Calculations with MACE-MPA-0 in MACE 0.3.16 gave the longitudinal speed of sound, density and Young's modulus of 18 crystals that contain nitrogen, which are collected in this table.

<table>
<tr><th>crystal</th><th>structure</th><th>longitudinal speed of sound (km/s)</th><th>density (g/cm³)</th><th>Young's modulus (GPa)</th></tr>
<tr><td>TiSi5N8</td><td>R-3m</td><td>12.06</td><td>3.993</td><td>518</td></tr>
<tr><td>Nb4VC2N3</td><td>P-6m2</td><td>8.50</td><td>7.500</td><td>371</td></tr>
<tr><td>LuSc2N3</td><td>Immm</td><td>7.62</td><td>6.973</td><td>374</td></tr>
<tr><td>ZrCrN2</td><td>P4/mmm</td><td>7.29</td><td>6.622</td><td>262</td></tr>
<tr><td>HfTi2V2N5</td><td>R3m</td><td>7.21</td><td>7.619</td><td>303</td></tr>
<tr><td>ZrMoN2</td><td>P4/mmm</td><td>7.15</td><td>7.902</td><td>247</td></tr>
<tr><td>Zr3HfN4</td><td>I4/mmm</td><td>6.99</td><td>8.723</td><td>326</td></tr>
<tr><td>HfTiNbN3</td><td>Cmmm</td><td>6.84</td><td>9.230</td><td>302</td></tr>
<tr><td>Si4GePbN8</td><td>Pm</td><td>6.82</td><td>4.982</td><td>176</td></tr>
<tr><td>TaNbN2</td><td>Pm</td><td>6.59</td><td>11.019</td><td>270</td></tr>
<tr><td>Si3Sn3N8</td><td>Pm</td><td>6.56</td><td>4.804</td><td>139</td></tr>
<tr><td>Zr3HfRu2N6</td><td>P-3m1</td><td>6.45</td><td>8.716</td><td>252</td></tr>
<tr><td>HfVN2</td><td>P3m1</td><td>6.18</td><td>10.416</td><td>301</td></tr>
<tr><td>Fe2Mo2N</td><td>P4/mmm</td><td>6.07</td><td>8.793</td><td>233</td></tr>
<tr><td>Al3B3Sb2PN3</td><td>P31m</td><td>5.93</td><td>4.307</td><td>115</td></tr>
<tr><td>Ta5NbN3</td><td>Cm</td><td>5.57</td><td>14.097</td><td>280</td></tr>
<tr><td>CrN</td><td>I4/mmm</td><td>5.56</td><td>6.333</td><td>105</td></tr>
<tr><td>AlHgNO</td><td>Pmma</td><td>4.38</td><td>6.648</td><td>82</td></tr>
</table>

No crystal in the table had a longitudinal speed of sound above that of TiSi5N8, which was 12.06 km/s, or below that of AlHgNO, which was 4.38 km/s. Crystals with a higher Young's modulus mostly had a higher longitudinal speed of sound as well. Ta5NbN3 and Si4GePbN8 went against this. With a Young's modulus of 280 GPa, Ta5NbN3 exceeded Si4GePbN8, at 176 GPa, yet the longitudinal speed of sound of Ta5NbN3 was 5.57 km/s and thus lower than the 6.82 km/s of Si4GePbN8. A further exception was found for HfVN2 and ZrMoN2: HfVN2 had the higher Young's modulus (301 GPa against 247 GPa), yet its longitudinal speed of sound was lower than that of ZrMoN2 (6.18 km/s against 7.15 km/s). Of the crystals in the table, 3 contain titanium. Their longitudinal speed of sound averaged 8.70 km/s, whereas the others averaged 6.51 km/s.